Listed below are 9 crystals that contain zirconium with their volume per atom and density, calculated in the unnamed code at the r2SCAN level. The mean atomic mass requires no calculation. It is fixed by the formula.

```
crystal     structure  volume per atom (Å³)  mean atomic mass (u)  density (g/cm³)
ZrS2         I4_1/amd                24.107                    52              3.6
ZrTiMo2Si8         Pm                14.840                    46              5.2
ZrRuSi           Ima2                15.838                    73              7.7
ZrTi3Re8         P3m1                16.444                   144             14.5
ZrTa4            I4/m                18.988                   163             14.3
Zr3Hf3N8         Imm2                13.411                    66              8.1
ZrHfTi2W8        P3m1                17.784                   153             14.3
ZrTi3Si4       Cmc2_1                15.543                    43              4.6
ZrTi3S8          Cmmm                20.576                    41              3.3
```

ZrS2 shows the largest volume per atom in the table, 24.107 Å³. The smallest volume per atom, 13.411 Å³, belongs to Zr3Hf3N8. In this set, the density does not follow the volume per atom in any clear way. The density follows from two quantities: mean atomic mass in u and volume per atom in Å³. Their ratio, times 1.6605, is the density in g/cm³. Averaged over the 3 crystals that contain silicon, the volume per atom is 15.407 Å³. For the remaining crystals it is 18.552 Å³.